# Volume per atom and formation energy in crystals of space group Cc

This table covers 12 crystals of space group Cc. Its columns give the volume per atom and formation energy. The numbers come from PBE calculations run in CP2K 2026.2.

```
crystal    volume per atom (Å³)  formation energy (eV/atom)
Al2GaSb3                   30.3                     -0.1745
YPd3I2N2                   23.3                     -0.2030
LaPd3I2N2                  24.5                     -0.2136
AlGaInAs3                  25.7                     -0.3650
Zn4SnS6                    22.6                     -0.5423
AlGaInN3                   12.7                     -0.5814
Ga2Se3                     26.3                     -0.6128
TiMoN2                     10.0                     -1.0325
AsPO5                      15.1                     -1.3094
TaSbO5                     12.3                     -1.9434
ScBSO2                     12.7                     -2.3321
SiO2                       15.5                     -2.7100
```

Now compare the volume per atom with the formation energy. Crystals with a larger volume per atom mostly have a higher formation energy as well. This is a tendency, not a strict rule. Not every crystal follows this trend. Compare SiO2 with TiMoN2. SiO2 has the larger volume per atom of the two, 15.5 Å³ against 10.0 Å³. Yet its formation energy is lower, -2.7100 eV/atom against -1.0325 eV/atom. Now split the table into two groups. 4 crystals contain oxygen. Their mean formation energy is -2.0737 eV/atom. The remaining crystals have a mean formation energy of -0.4656 eV/atom. Not every crystal here has been made. Some exist only on paper, and calculations of this kind cannot tell us which ones can be.